The rows hold 9 crystals that contain copper. Their density of states near the Fermi level and degree of spin polarisation near the Fermi level are calculated values, obtained with LAK in VASP 6.6.1. Before these calculations, each structure was relaxed with r2SCAN. The mean atomic mass was not computed. It is read off the chemical formula.

<table>
<tr><th>crystal</th><th>structure</th><th>DOS within 0.2 eV of the Fermi level (states/eV per atom)</th><th>mean atomic mass (u)</th><th>degree of spin polarisation (%)</th></tr>
<tr><td>LiCu2F6</td><td>P321</td><td>0.252</td><td>27.6</td><td>100.0</td></tr>
<tr><td>Zn4CuO5</td><td>I-4m2</td><td>0.200</td><td>40.5</td><td>99.9</td></tr>
<tr><td>ZrCuF6</td><td>Fm-3m</td><td>0.542</td><td>33.6</td><td>100.0</td></tr>
<tr><td>NiCu9</td><td>P-6m2</td><td>0.379</td><td>63.1</td><td>18.2</td></tr>
<tr><td>AlCoCu</td><td>half-Heusler</td><td>0.902</td><td>49.8</td><td>58.8</td></tr>
<tr><td>TiAlCu2</td><td>P4/mmm</td><td>0.460</td><td>50.5</td><td>8.1</td></tr>
<tr><td>SrMnCuAs2</td><td>I-4m2</td><td>0.229</td><td>71.2</td><td>99.2</td></tr>
<tr><td>Ti3Cu4</td><td>I4/mmm</td><td>0.342</td><td>56.8</td><td>7.4</td></tr>
<tr><td>CuF</td><td>I4/mmm</td><td>0.426</td><td>41.3</td><td>66.1</td></tr>
</table>

- The mean atomic mass of AlCoCu is 49.8 u, that of TiAlCu2 is 50.5 u, nearly the same. The degree of spin polarisation near the Fermi level is 58.8 % for AlCoCu but 8.1 % for TiAlCu2.
- Where the mean atomic mass is higher, the degree of spin polarisation near the Fermi level is mostly lower.
- Exceptions exist. Take SrMnCuAs2: its mean atomic mass, 71.2 u, is higher than that of TiAlCu2, 50.5 u. Yet its degree of spin polarisation near the Fermi level, 99.2 %, is higher than that of TiAlCu2, 8.1 %.
- The crystals that contain fluorine, 3 of them, have a mean degree of spin polarisation near the Fermi level of 88.7 %. For those that do not, it is 48.6 %.